### Substitution energy and distance to the site's neighbours for a set of point defects in crystals that contain cobalt

The table lists the substitution energy and distance to the site's neighbours of 11 point defects in crystals that contain cobalt, calculated with r2SCAN in the unnamed plane-wave code.

| crystal | crystal structure | defect | substitution energy (eV) | mean distance to neighbours (Å) |
|---|---|---|---|---|
| Ti4Co4SbAs3 | P-43m | Ta-doped, cell of 24 atoms | 1.672 | 2.4533 |
| CoSi2 | fluorite | Mg-doped, cell of 24 atoms | 1.528 | 2.4156 |
| V3Co | Pm-3n | Cu-doped, cell of 32 atoms | 0.874 | 2.6124 |
| TiCoNiSi6 | P3m1 | Fe-doped, cell of 36 atoms | 0.785 | 2.2818 |
| CoSn2 | I4/mcm | Bi-doped, cell of 24 atoms | 0.759 | 3.1779 |
| Zr3Co2Ni2Si5 | Pmm2 | Fe-doped, cell of 24 atoms | 0.671 | 2.5203 |
| In2CoAu2 | P3m1 | Cu-doped, cell of 30 atoms | 0.364 | 2.8132 |
| CoNi3Si8 | Cmmm | Fe-doped, cell of 24 atoms | 0.184 | 2.2834 |
| TiCo3Rh3Mo | P4mm | Ru-doped, cell of 32 atoms | -0.133 | 2.6167 |
| TiCo2 | cubic Laves | Ir-doped, cell of 24 atoms | -0.771 | 2.4119 |
| Hf4Co7Ge6 | Im-3m | Ir-doped, cell of 34 atoms | -1.113 | 2.5395 |

There is no obvious connection here between the distance to the site's neighbours and the substitution energy. A similar distance to the site's neighbours does not guarantee a similar substitution energy. Mg-doped CoSi2 (2.4156 Å) and Ir-doped TiCo2 (2.4119 Å) are close in distance to the site's neighbours, yet their substitution energy is 1.528 eV and -0.771 eV. The energies assume neutral defects and take the pure elements as the source and sink of the exchanged atoms.